# Mean nearest-neighbour distance and work function calculated for films with (100) faces

The table below gives the mean nearest-neighbour distance and work function for 9 films with (100) faces. All values were obtained from PBE calculations carried out in the unnamed plane-wave code.

\begin{tabular}{lrrrr}
\hline
crystal & crystal structure & film & mean nearest-neighbour distance (Å) & work function (eV) \\
\hline
IrO2(100) & P4\_2/mnm & 9.1 Å & 1.96 & 6.3 \\
HfNbO4(100) & Pmmn & 5.4 Å & 2.04 & 3.3 \\
GaNi2As(100) & Pmn2\_1 & 10.4 Å & 2.34 & 4.6 \\
LaNi2SiSn(100) & I4mm & 6.4 Å & 2.44 & 3.6 \\
Ru2SiGe(100) & – & 10 Å, Ge at the surface & 2.45 & 4.6 \\
AlCu(100) & C2/m & 10.9 Å & 2.47 & 4.1 \\
Mn2AlSb(100) & P2\_1 & 9.9 Å & 2.56 & 4.3 \\
ZrHfSi2(100) & – & 11 Å, Zr at the surface & 2.62 & 3.6 \\
Cu2Rh3Ir(100) & – & 13 Å, Cu at the surface & 2.65 & 4.8 \\
\hline
\end{tabular}

Across the crystals listed, the work function gives no reliable indication of the mean nearest-neighbour distance. With a mean nearest-neighbour distance of 2.65 Å, Cu2Rh3Ir(100) stands at the upper end of the range, while IrO2(100), at 1.96 Å, marks the lower end.